### Calculated work function and density of states near the Fermi level for films that contain nickel

We start from 9 films that contain nickel. For each of them the table gives the work function and density of states near the Fermi level, calculated at the PBE level with VASP.

| crystal | crystal structure | film | work function (eV) | DOS within 0.2 eV of the Fermi level (states/eV per atom) |
|---|---|---|---|---|
| NiCu3Ir(001) | – | 13 Å, Ir at the surface | 5.35 | 1.0 |
| LiGaNi2P2(100) | – | 8 Å, Ga at the surface | 4.76 | 0.6 |
| VNi3(100) | I4/mmm | 7.1 Å | 4.71 | 1.3 |
| NiCuTe2(10-10) | – | 7 Å, Te at the surface | 4.70 | 0.9 |
| Fe2Ni3(100) | C2/m | 10.8 Å | 4.54 | 1.1 |
| NiRu5(100) | Pmn2_1 | 5.4 Å | 4.51 | 1.6 |
| CoNiSi(110) | half-Heusler | 3.8 Å | 4.48 | 1.4 |
| Co5NiRu(010) | Cm | 5.1 Å | 4.44 | 1.4 |
| FeCoNi(11-20) | P3m1 | 5.0 Å | 4.29 | 1.3 |

Of the crystals in the table, NiCu3Ir(001) has the largest work function, 5.35 eV, and FeCoNi(11-20) has the smallest, 4.29 eV. In most cases, the crystal with the higher density of states near the Fermi level has the smaller work function. NiRu5(100) and FeCoNi(11-20) go against this. The density of states near the Fermi level is higher for NiRu5(100) (1.6 states/eV per atom) than for FeCoNi(11-20) (1.3 states/eV per atom), whereas the work function of NiRu5(100), 4.51 eV, is larger than that of FeCoNi(11-20), 4.29 eV.